For 9 films with (110) faces, work function and net spin moment per atom were calculated with PBE, using GPAW.

<table>
<tr><th>crystal</th><th>crystal structure</th><th>film</th><th>work function (eV)</th><th>net moment per atom (μB)</th></tr>
<tr><td>MnFe2Co3(110)</td><td>–</td><td>12 Å, Mn at the surface</td><td>4.6</td><td>2.3</td></tr>
<tr><td>FeCo(110)</td><td>–</td><td>8 Å, Co at the surface</td><td>4.8</td><td>2.2</td></tr>
<tr><td>Fe2Co3Ru(110)</td><td>–</td><td>12 Å, Ru at the surface</td><td>4.9</td><td>2.1</td></tr>
<tr><td>Co(110)</td><td>fcc</td><td>3.7 Å</td><td>3.1</td><td>1.8</td></tr>
<tr><td>FeNi(110)</td><td>–</td><td>8 Å, Ni at the surface</td><td>4.7</td><td>1.6</td></tr>
<tr><td>FeCo2Si(110)</td><td>Heusler</td><td>6.0 Å</td><td>4.8</td><td>1.2</td></tr>
<tr><td>TiMnCo2(110)</td><td>Heusler</td><td>6.2 Å</td><td>4.5</td><td>1.1</td></tr>
<tr><td>Ni5Pt(110)</td><td>Pmmm</td><td>6.3 Å</td><td>5.1</td><td>0.7</td></tr>
<tr><td>TiCo(110)</td><td>CsCl type</td><td>6.3 Å</td><td>4.2</td><td>0.0</td></tr>
</table>

The largest net spin moment per atom belongs to MnFe2Co3(110) (2.3 μB), the smallest to TiCo(110) (0.0 μB). Here the net spin moment per atom says little about the work function. Averaged over the 5 crystals that contain iron, the net spin moment per atom is 1.9 μB. The remaining crystals average 0.9 μB.